Calculated with PBEsol in GPAW 26.7.0: maximum atomic spin moment and formation energy for 9 crystals of three elements. The mean atomic mass is fixed by the formula and is not a result of the runs.

```
crystal	structure	max. spin moment of an atom (μB)	formation energy (eV/atom)	mean atomic mass (u)
MnCdSb2	P4/nmm	3.16	0.2049	103
Co4NiCu5	Cm	1.61	0.1439	61
Co5Ni2Pt3	P3m1	1.88	0.0718	100
Co3InN	Pm-3m	0.88	-0.1296	61
Mn3TlTe3	P6_3/m	1.07	-0.1692	107
Mn2AlB2	Cmmm	0.35	-0.5064	32
Ti4H7F	P-43m	0.31	-0.7617	18
MnCoF4	Cmmm	4.38	-1.8665	32
Li4MnF7	F-43m	3.63	-2.6835	18
```

Formation energy spans from -2.6835 eV/atom for Li4MnF7 to 0.2049 eV/atom for MnCdSb2. On the whole, formation energy follows mean atomic mass: the higher the mean atomic mass, the higher the formation energy, with exceptions. One exception: the mean atomic mass of Mn3TlTe3 is higher than that of Co4NiCu5, 107 u against 61 u, yet its formation energy, -0.1692 eV/atom, is lower than 0.1439 eV/atom. For the 3 crystals that contain fluorine, mean formation energy is -1.7706 eV/atom. For all others it is -0.0641 eV/atom.